Computed values of mean nearest-neighbour distance and lattice parameter c, crystals of space group I-42d that contain selenium

Listed below are the mean nearest-neighbour distance and lattice parameter c of 6 crystals of space group I-42d that contain selenium, as calculated with r2SCAN+D3(BJ) in GPAW. The column with the mean atomic mass needs no calculation, since the formula alone determines it.

```
crystal  mean nearest-neighbour distance (Å)    c (Å)  mean atomic mass (u)
SiSe2                                  2.286   9.1896                    62
AlCuSe2                                2.398  10.9994                    62
GaCuSe2                                2.404  11.0513                    73
Ga2SiSe                                2.425  11.4609                    62
Ga2GeSe                                2.447  11.5366                    73
Al2GeSe                                2.452  11.5411                    51
```

Every crystal has the same rank in lattice parameter c as in mean nearest-neighbour distance. The lattice parameter c is largest for Al2GeSe (11.5411 Å) and smallest for SiSe2 (9.1896 Å).